For 10 crystals of space group I4/mmm that contain nitrogen we calculated the mean nearest-neighbour distance and formation energy with PET-OMat-S, using UPET. The results are collected in the table below.

\begin{tabular}{lrr}
\hline
crystal & mean nearest-neighbour distance (Å) & formation energy (eV/atom) \\
\hline
Zr3CN2 & 2.30 & -1.554 \\
Hf4CN2 & 2.24 & -1.366 \\
Zr2Ta3N5 & 2.22 & -1.257 \\
Sc3Ga2N5 & 2.18 & -1.138 \\
TiNb2CN2 & 2.14 & -1.026 \\
HfNb2CN2 & 2.20 & -1.019 \\
ZrNb2CN2 & 2.21 & -0.998 \\
Nb3V2N5 & 2.13 & -0.946 \\
Co5Pd3N2 & 2.08 & 0.047 \\
TiRu2CN2 & 2.06 & 0.065 \\
\hline
\end{tabular}

Of the crystals considered, TiRu2CN2 has the highest formation energy, at 0.065 eV/atom, whereas Zr3CN2, at −1.554 eV/atom, has the lowest. In general, the formation energy tends to be lower where the mean nearest-neighbour distance is larger. ZrNb2CN2 and Sc3Ga2N5 depart from this pattern: with 2.21 Å against 2.18 Å, ZrNb2CN2 has the larger mean nearest-neighbour distance, yet its formation energy of −0.998 eV/atom is higher than the −1.138 eV/atom found for Sc3Ga2N5. The formation energy does not follow a single direction in the series TiNb2CN2 −1.026 eV/atom, ZrNb2CN2 −0.998 eV/atom, HfNb2CN2 −1.019 eV/atom, although all other elements are kept the same. The 3 crystals that contain zirconium have a mean formation energy of −1.270 eV/atom, compared with −0.769 eV/atom for the remainder.